Table of formation energy and density for crystals that contain cobalt

The table covers 10 crystals that contain cobalt. Their formation energy and density were obtained from calculations with PBE in CP2K 2026.2.

```json
[
  {"crystal": "CrCo", "structure": "P4/mmm", "formation energy (eV/atom)": 0.102, "density (g/cm³)": 8.5},
  {"crystal": "Ta2CoCu", "structure": "Amm2", "formation energy (eV/atom)": 0.036, "density (g/cm³)": 13.6},
  {"crystal": "ZrCo5IrGe6", "structure": "Cmm2", "formation energy (eV/atom)": -0.229, "density (g/cm³)": 9.3},
  {"crystal": "CoNi3Si8", "structure": "Pm-3m", "formation energy (eV/atom)": -0.372, "density (g/cm³)": 4.8},
  {"crystal": "Co3Pt2Si10", "structure": "R-3m", "formation energy (eV/atom)": -0.393, "density (g/cm³)": 6.6},
  {"crystal": "Co3PtSi3Ge", "structure": "Pm", "formation energy (eV/atom)": -0.415, "density (g/cm³)": 8.4},
  {"crystal": "TaCoNiSi2", "structure": "I-4m2", "formation energy (eV/atom)": -0.452, "density (g/cm³)": 9.2},
  {"crystal": "HfCo2WSi2", "structure": "Pmc2_1", "formation energy (eV/atom)": -0.611, "density (g/cm³)": 11.1},
  {"crystal": "HfNbCo2Si2", "structure": "Pmc2_1", "formation energy (eV/atom)": -0.764, "density (g/cm³)": 8.8},
  {"crystal": "CoNiO2", "structure": "R-3m", "formation energy (eV/atom)": -0.853, "density (g/cm³)": 6.3}
]
```

- Sorting by density leaves the formation energy without a recognizable pattern.
- With almost equal densities, 8.5 g/cm³ and 8.4 g/cm³, CrCo and Co3PtSi3Ge still differ clearly in formation energy: 0.102 eV/atom against -0.415 eV/atom.
- Ta2CoCu marks the upper end of the density range with 13.6 g/cm³, and CoNi3Si8 the lower end with 4.8 g/cm³.

Densities from PBE are usually slightly low, because its volumes are usually slightly large.